The table lists volume per atom, refractive index, minimum direct gap and minimum optical phonon frequency for 9 crystals that contain titanium. All values were calculated with PBE in VASP.

```
crystal       structure  volume per atom (Å³)  long-wavelength refractive index  minimum direct gap (eV)  min. optical phonon at Γ (cm⁻¹)
Ti3GeO8           P-4m2                11.577                              2.46                     2.31                             71.8
ZrHfTi2O8          Cmm2                11.776                              2.49                     2.39                            -78.3
SrCaTi2O6          I4mm                12.276                              2.36                     2.03                           -118.5
ZrTiGe2O6         Fm-3m                12.841                              3.00                     1.65                           -249.2
BaMgTi2O6          Amm2                13.026                              2.24                     3.23                            -68.9
Mg2HfTiO6          P4mm                13.510                              1.95                     3.18                             62.6
HfTiPb2O6           R3m                13.633                              2.58                     2.77                            -43.2
LaTiTaO6           P312                13.783                              2.22                     3.52                            -35.9
TiPtSn     half-Heusler                20.142                              4.55                     1.44                            175.4
```

- Sorting by minimum direct gap brings out an inverse trend. A larger minimum direct gap generally means a lower refractive index.
- HfTiPb2O6 and SrCaTi2O6 go against this. HfTiPb2O6 has the larger minimum direct gap (2.77 eV against 2.03 eV), yet its refractive index is higher: 2.58 against 2.36.
- The minimum direct gap ranges from 1.44 eV for TiPtSn to 3.52 eV for LaTiTaO6.

In this table, a negative frequency marks an imaginary mode. Such a mode means that the structure is not stable in this form. Not all of these crystals need be possible to make, and such calculations do not settle it. Some exist only on paper.